# Films with (10-10) faces compared by surface energy and mean nearest-neighbour distance

We calculated the surface energy and mean nearest-neighbour distance of 12 films with (10-10) faces with EAM in LAMMPS, and the table summarizes the results.

| crystal | crystal structure | film | surface energy (J/m²) | mean nearest-neighbour distance (Å) |
|---|---|---|---|---|
| Ag(10-10) | P6_3/mmc | 7.4 Å | 0.65 | 2.86 |
| TiAl(10-10) | P-3m1 | 5.1 Å | 1.08 | 2.76 |
| AgAu(10-10) | R-3m | 4.2 Å | 1.10 | 2.73 |
| ZrAl2(10-10) | P6_3/mmc | 13.7 Å | 1.16 | 2.78 |
| CoAg(10-10) | R-3m | 6.2 Å | 1.20 | 2.54 |
| Ti(10-10) | hcp | 10.2 Å | 1.36 | 2.89 |
| Ni2Pd(10-10) | CdI2 type | 6.9 Å | 1.70 | 2.48 |
| Fe2Ni(10-10) | P-3m1 | 10.5 Å | 1.77 | 2.38 |
| AlNi(10-10) | R-3m | 5.5 Å | 1.79 | 2.47 |
| FeNi(10-10) | R-3m | 5.1 Å | 1.83 | 2.46 |
| Co(10-10) | hcp | 13.0 Å | 2.41 | 2.47 |
| Ru(10-10) | hcp | 7.0 Å | 2.93 | 2.65 |

Looking at the mean nearest-neighbour distance column, the largest value is 2.89 Å for Ti(10-10) and the smallest is 2.38 Å for Fe2Ni(10-10). The mean nearest-neighbour distance and the surface energy tend to move in opposite directions here: a larger mean nearest-neighbour distance usually comes with a lower surface energy. Ru(10-10) and Fe2Ni(10-10) go against this trend. Ru(10-10) has the larger mean nearest-neighbour distance of the two (2.65 Å against 2.38 Å), yet its surface energy (2.93 J/m²) is higher than that of Fe2Ni(10-10) (1.77 J/m²).